Calculated maximum gap near the Fermi level and maximum atomic spin moment of point defects in crystals that contain oxygen

The values in the table below are the maximum gap near the Fermi level and maximum atomic spin moment of 6 point defects in crystals that contain oxygen, calculated with r2SCAN using the unnamed code. I should add that the structures used here had already been relaxed with r2SCAN+rVV10.

```
crystal	crystal structure	defect	max. gap near the Fermi level (eV)	max. spin moment of an atom (μB)
MgO	rock salt	Mg vacancy, cell of 53 atoms	5.7	0.2
CrO3	Ama2	O vacancy (site 3 of 3), cell of 31 atoms	0.9	0.7
NiIClO8	R3	N-doped, cell of 33 atoms	1.2	1.7
MoO3	P2_1/m	Ag-doped, cell of 32 atoms	0.5	1.7
HgO	P3_221	8.33% Co	0.4	2.5
CuSiO3	Pmma	Fe-doped, cell of 30 atoms	0.7	3.8
```

The maximum atomic spin moment tends to move opposite to the maximum gap near the Fermi level, in the sense that crystals whose maximum gap near the Fermi level is larger mostly have a smaller maximum atomic spin moment. Not every pair fits, though. N-doped NiIClO8 has a maximum gap near the Fermi level of 1.2 eV and the O vacancy in CrO3 one of 0.9 eV, so N-doped NiIClO8 is the one with the larger maximum gap near the Fermi level, and still its maximum atomic spin moment of 1.7 μB is larger than the 0.7 μB of the O vacancy in CrO3.